### A table of crystals with the wurtzite structure with lattice parameter a and minimum optical phonon frequency

We ran r2SCAN+D4 in the unnamed plane-wave code on 7 crystals with the wurtzite structure. What came out is the lattice parameter a and minimum optical phonon frequency you see in the table.

| crystal | a (Å) | min. optical phonon at Γ (cm⁻¹) |
|---|---|---|
| AlN | 3.099 | 249.7 |
| InP | 4.155 | 53.1 |
| ZnS | 3.791 | 71.0 |
| CdS | 4.148 | 41.2 |
| BN | 2.539 | 487.9 |
| GaN | 3.173 | 142.5 |
| SiC | 3.069 | 270.6 |

Put the lattice parameter a next to the minimum optical phonon frequency. Mostly, when one goes up, the other goes down. Here's an exception. The lattice parameter a of InP, 4.155 Å, is larger than the 4.148 Å of CdS. Even so, the minimum optical phonon frequency of InP is higher: 53.1 cm⁻¹, where CdS has 41.2 cm⁻¹.